### Bulk modulus and Debye temperature of crystals that contain tantalum

We have now calculated the bulk modulus and Debye temperature for 7 crystals that contain tantalum, using optB88-vdW in SIESTA, and the results are collected in the table.

<table>
<tr><th>crystal</th><th>structure</th><th>bulk modulus (GPa)</th><th>elastic Debye temperature (K)</th></tr>
<tr><td>TiTaN2</td><td>Imm2</td><td>299.3</td><td>657.3</td></tr>
<tr><td>CaTaO3</td><td>cubic perovskite</td><td>195.5</td><td>449.0</td></tr>
<tr><td>KTaO3</td><td>cubic perovskite</td><td>193.0</td><td>605.4</td></tr>
<tr><td>SrTaO3</td><td>cubic perovskite</td><td>189.7</td><td>472.5</td></tr>
<tr><td>BaTaO3</td><td>cubic perovskite</td><td>183.4</td><td>468.8</td></tr>
<tr><td>TaNbAs2</td><td>Imm2</td><td>167.5</td><td>380.4</td></tr>
<tr><td>TaTe4</td><td>P4/mcc</td><td>36.5</td><td>185.5</td></tr>
</table>

TiTaN2 comes out on top for bulk modulus with 299.3 GPa, while TaTe4 sits at the bottom with 36.5 GPa. As a rough rule here, the higher the Debye temperature, the higher the bulk modulus.

The trend does not hold for SrTaO3 compared with CaTaO3. With 472.5 K against 449.0 K, SrTaO3 has the higher Debye temperature, but its bulk modulus of 189.7 GPa is lower than that of CaTaO3, which is 195.5 GPa. The series CaTaO3 195.5 GPa, SrTaO3 189.7 GPa, BaTaO3 183.4 GPa changes one element down a group, and the bulk modulus goes down every time.